**Results for crystals that contain gallium: shear modulus, elastic constant C13 and transverse speed of sound**

For 16 crystals that contain gallium, the shear modulus, elastic constant C13 and transverse speed of sound were calculated with MACE-MPA-0 using MACE and are given below.

```
crystal      structure  shear modulus (GPa)  C13 (GPa)  transverse speed of sound (km/s)
ScAl2GaN4         P3m1                 72.0      94.53                             4.267
Zn2GaPN4           I-4                 87.9     129.74                             4.009
LaYGa2O6        P4/mmm                 93.7     124.53                             3.768
LaAl2Ga5O12         R3                 73.3     102.17                             3.542
Ga3In2N5          R-3m                 95.6      96.19                             3.525
AlGaRu2         P4/mmm                105.7     119.21                             3.431
Y2AlGa2N5         R-3m                 64.1      85.60                             3.256
AlGa3In4N8        P3m1                 61.6      75.97                             3.180
GaInAs2          P-4m2                 24.6      47.08                             2.179
AlGa2InSb4        P3m1                 23.3      25.54                             2.136
GaInAs2            R3m                 22.9      30.63                             2.104
GaCd2Ni3        P4/mmm                 39.9     104.26                             2.099
AlGaBi2           P3m1                 17.0      30.21                             1.619
GaIn3Pt2         P-4m2                 22.1      71.02                             1.467
GaPb2           I4/mmm                  7.6      38.69                             0.887
Ga3Ag2           P-3m1                  4.9      51.16                             0.827
```

A higher transverse speed of sound mostly goes with a higher shear modulus. The trend does not hold for ScAl2GaN4 and AlGaRu2. Although the transverse speed of sound of ScAl2GaN4 is higher (4.267 km/s versus 3.431 km/s), its shear modulus, 72.0 GPa, is lower than that of AlGaRu2, 105.7 GPa.